Crystals of space group P6_3mc that contain antimony: lattice parameter a, band gap and formation energy

The following table covers 6 crystals of space group P6_3mc that contain antimony. The lattice parameter a, band gap and formation energy given there were calculated in SIESTA 5.4.2 with PBEsol.

```
crystal	a (Å)	band gap (eV)	formation energy (eV/atom)
KMgSb	4.8234	0.6	-0.4028
KZnSb	4.5153	0.4	-0.2340
LiZnSb	4.4033	0.5	-0.3444
LiCuSb	4.3922	0.0	-0.2193
LiBeSb	4.1426	0.9	-0.2418
VSbC2	3.3343	0.0	0.8780
```

In the table, KMgSb has the largest lattice parameter a and VSbC2 the smallest lattice parameter a, with values of 4.8234 Å and 3.3343 Å respectively. The formation energy and the lattice parameter a tend to move in opposite directions: crystals with a higher formation energy mostly show a smaller lattice parameter a. This does not hold for KZnSb and LiZnSb. The formation energy of KZnSb is higher, at -0.2340 eV/atom against -0.3444 eV/atom, but its lattice parameter a is larger, at 4.5153 Å against 4.4033 Å.